## Computed minimum direct gap and electron affinity of selected films with (101) faces

For 8 films with (101) faces, the minimum direct gap and electron affinity given below were obtained from PBEsol calculations performed in GPAW 26.7.0.

| crystal | crystal structure | film | minimum direct gap (eV) | electron affinity (eV) |
|---|---|---|---|---|
| BaSrCl4(101) | P4/mmm | 8.2 Å | 5.19 | 1.88 |
| HfO2(101) | P4_2/nmc | 11.7 Å | 4.28 | 2.70 |
| HfGeO4(101) | I4_1/a | 8.8 Å | 3.42 | 2.92 |
| SiGe2(101) | I4_1/amd | 7.7 Å, H-capped | 1.28 | 3.37 |
| Si2Sn(101) | I4_1/amd | 8.0 Å, H-capped | 0.80 | 3.74 |
| BaZn2As2(101) | – | 8 Å, As at the surface | 0.62 | 3.90 |
| RbIn3Au2Te6(101) | – | 8 Å, Au at the surface | 1.33 | 4.07 |
| Pt3SeS2(101) | – | 9 Å, Se at the surface | 0.30 | 5.03 |

With 5.03 eV, Pt3SeS2(101) shows the largest electron affinity of the crystals listed, whereas BaSrCl4(101) shows the smallest electron affinity, 1.88 eV. Across the table, electron affinity and minimum direct gap tend to run in opposite directions: crystals with a larger electron affinity mostly have a smaller minimum direct gap. RbIn3Au2Te6(101) and Si2Sn(101) depart from this tendency. RbIn3Au2Te6(101) has the larger electron affinity (4.07 eV against 3.74 eV), yet its minimum direct gap (1.33 eV) is larger than that of Si2Sn(101) (0.80 eV).